# Results for crystals of space group P3: band gap and volume per atom

The table below lists band gap and volume per atom for 6 crystals of space group P3, all calculated with LDA in VASP.

```
crystal,band gap (eV),volume per atom (Å³)
Hf3Ru3BiAs2,0.00,16.77
CsRb3WSeO6,2.34,22.04
Na2SnBiAsS6,0.83,22.43
Cs3RbWSeO6,2.16,23.27
Cs4WSO6,2.22,23.89
Tl2SnBiAsS6,0.66,25.00
```

Of all the crystals listed, Tl2SnBiAsS6 has the largest volume per atom (25.00 Å³) and Hf3Ru3BiAs2 the smallest (16.77 Å³). We could not find any clear link between band gap and volume per atom in these results. If we split the table, the 3 crystals that contain sulfur come to 23.77 Å³ on average for volume per atom, and the remaining ones to 20.69 Å³.